The effective electron mass, density and mean nearest-neighbour distance reported here for 15 crystals of three elements are calculated values. I obtained them with RPBE+D3, as implemented in VASP, and list them in the table. The mean atomic mass follows from the formula and does not depend on the calculations.

```
crystal	mean atomic mass (u)	electron mass (mₑ)	density (g/cm³)	mean nearest-neighbour distance (Å)
SnSiO4 (C2)	35.13	0.65	3.28	1.77
InAlN2 (Pmn2_1)	42.45	0.18	5.43	1.96
MgZn2O3 (I-4m2)	33.84	0.23	4.53	2.00
GaBP2 (P-4m2)	35.62	0.26	3.76	2.12
AlB3As4 (P-43m)	44.89	0.22	4.59	2.17
Al4SeS3 (P-6m2)	35.38	0.55	2.58	2.36
Al4SeS3 (P-3m1)	35.38	0.56	2.58	2.36
AlInP2 (Pmn2_1)	50.94	0.21	3.65	2.41
Ga3AlAs4 (Amm2)	66.98	0.04	4.76	2.47
Al4SbAs3 (P3m1)	56.81	0.15	3.81	2.50
AlInAs2 (Pmn2_1)	72.91	0.06	4.66	2.51
Al2SbAs (P-4m2)	62.66	0.14	3.95	2.55
In2SeS (Pmn2_1)	85.17	0.27	5.39	2.60
InAlSb2 (Pmn2_1)	96.33	0.04	4.90	2.72
Bi2SeS2 (P2/m)	112.21	0.18	6.72	2.82
```

Of the crystals in the table, 4 contain sulfur. Their effective electron mass averages 0.39 mₑ, against 0.20 mₑ for all others. I observe a general tendency for the mean atomic mass to be lower in crystals whose effective electron mass is larger, with some exceptions. An exception is In2SeS: its effective electron mass of 0.27 mₑ is larger than that of InAlN2 (0.18 mₑ), but its mean atomic mass is higher, 85.17 u compared with 42.45 u.